**Calculated density, transverse speed of sound and Poisson's ratio for crystals of space group C2/m that contain sulfur**

Let's look at 16 crystals of space group C2/m that contain sulfur. We use UPET with PET-OMAD-S to calculate their density, transverse speed of sound and Poisson's ratio, and the table sums them up. These calculations do not tell us whether all of these crystals can be made, and some of them exist only on paper.

```
crystal     density (g/cm³)  transverse speed of sound (km/s)  Poisson's ratio
Na2LiY3S6               3.3                               2.9             0.25
GeSn3Se2S6              4.8                               2.4             0.23
NaLi2Y3S6               3.3                               2.9             0.24
MgCuS2                  3.7                               2.8             0.31
Na3Sc2InS6              3.2                               3.1             0.24
TiSn3Se4S4              5.0                               2.1             0.24
Sc6As2S                 4.2                               3.3             0.25
Pb6Te2SeS3              8.1                               1.7             0.29
SnPb5Se2S4              7.6                               1.8             0.29
CdSn5S6                 5.4                               2.0             0.34
Ge4TeSe2S               5.8                               2.4             0.27
Na2Ag4S3                5.4                               1.5             0.36
Pb10SeS9                7.8                               1.8             0.30
Sn4Te2SeS               6.3                               1.9             0.30
Pb4Te2SeS               8.2                               1.8             0.27
Ti5Se2S2                5.1                               2.9             0.25
```

- Density and transverse speed of sound tend to pull in opposite directions here: a higher density usually comes with a lower transverse speed of sound.
- SnPb5Se2S4 breaks this: its density is 7.6 g/cm³ against 5.4 g/cm³ for Na2Ag4S3, so it has the higher density, yet its transverse speed of sound of 1.8 km/s is higher than the 1.5 km/s of Na2Ag4S3.
- Group the 4 crystals that contain lead together, and their mean density comes to 7.9 g/cm³. The rest come to 4.6 g/cm³.